Values for band gap, formation energy and minimum optical phonon frequency of 7 crystals of four elements come from PBE calculations run in VASP.

| crystal | band gap (eV) | formation energy (eV/atom) | min. optical phonon at Γ (cm⁻¹) |
|---|---|---|---|
| CdGeBiN (P3m1) | 0.000 | 0.37 | 48.9 |
| HfTiSi2C4 (P3m1) | 1.016 | -0.08 | 40.4 |
| PtIrWMo (Pmm2) | 0.000 | -0.32 | 104.0 |
| Hf2Ge2PI (P4mm) | 0.000 | -0.53 | 67.6 |
| LiZr2AsO6 (P4/mmm) | 0.460 | -2.10 | -291.2 |
| Li2LuInO4 (I-4m2) | 2.545 | -2.38 | 83.2 |
| CsLaHf2O6 (P4/mmm) | 3.248 | -3.23 | -72.6 |

The band gap averages 2.084 eV over the 3 crystals that contain oxygen and 0.254 eV over the rest. A larger band gap usually goes with a lower formation energy. Compare HfTiSi2C4 and Hf2Ge2PI: the band gap of HfTiSi2C4 is larger (1.016 eV against 0.000 eV), while its formation energy is higher (-0.08 eV/atom against -0.53 eV/atom).

The negative values here mark imaginary phonon frequencies, and those mean the structure isn't stable in this form. Whether every crystal here can actually be made is not something these calculations tell you. Some are purely hypothetical.